A table of formation energy and shear modulus for crystals that contain aluminium

Here are the formation energy and shear modulus I calculated for 8 crystals that contain aluminium, using PET-OMat-S as implemented in UPET.

| crystal | structure | formation energy (eV/atom) | shear modulus (GPa) |
|---|---|---|---|
| Al5GaN6 | P-6m2 | -1.1594 | 108.79 |
| Al5InP6 | Cm | -0.5518 | 43.56 |
| YAl4N5 | R-3m | -1.1924 | 140.10 |
| TiAl3Ni4 | Im-3m | -0.5728 | 61.79 |
| AlIn3B2Sb3P3 | P31m | 0.0010 | 20.64 |
| Zr4Al2CN | P-3m1 | -0.9151 | 82.48 |
| AlGaAg2Te4 | Pc | -0.3300 | 16.02 |
| Al2GaIn2P5 | C2 | -0.4251 | 40.56 |

The shear modulus and the formation energy broadly run against each other here, so that a higher shear modulus usually comes with a lower formation energy. AlIn3B2Sb3P3 and AlGaAg2Te4 go against the trend. With a shear modulus of 20.64 GPa, AlIn3B2Sb3P3 lies above AlGaAg2Te4 at 16.02 GPa, while its formation energy is higher, at 0.0010 eV/atom against -0.3300 eV/atom. The formation energy ranges from -1.1924 eV/atom for YAl4N5 up to 0.0010 eV/atom for AlIn3B2Sb3P3. If you separate out the 3 crystals that contain nitrogen, their mean formation energy is -1.0890 eV/atom, against -0.3757 eV/atom for the remaining ones.

Calculations like these leave open whether all of the crystals can be made, and some have so far only been described on paper.